Listed below are the minimum direct gap and formation energy of 16 crystals of space group P2/m that contain germanium. The values were calculated with VASP at the PBEsol level.

```
crystal,minimum direct gap (eV),formation energy (eV/atom)
SiGe2SnO8,1.72,-1.97
Hf2SiGeO8,1.74,-2.85
ZrHf2GeO8,2.58,-3.10
GeSn3O8,0.87,-1.75
HfGe4SnO8,1.56,-1.78
Si3GeO8,3.84,-2.55
HfSiGe2O8,1.85,-2.43
Cd4SiGeO8,0.79,-1.57
ZrGe3O8,1.36,-2.16
Hf3GeO8,2.53,-3.13
TiGe4SnO8,0.96,-1.70
Hf2GeSnO8,1.94,-2.67
SiGe5,0.35,0.01
ZrGe2SnO8,1.25,-2.15
Si5Ge,0.57,0.01
Mg4GeSnO8,3.09,-2.37
```

A larger minimum direct gap is generally accompanied by a lower formation energy, although the trend is not strict. One counterexample is found in Mg4GeSnO8, whose minimum direct gap is larger than that of Hf2SiGeO8 (3.09 eV against 1.74 eV) while its formation energy is higher (-2.37 eV/atom against -2.85 eV/atom). Averaged over the 6 crystals that contain hafnium, the formation energy amounts to -2.66 eV/atom. The average over the rest of the table is -1.62 eV/atom.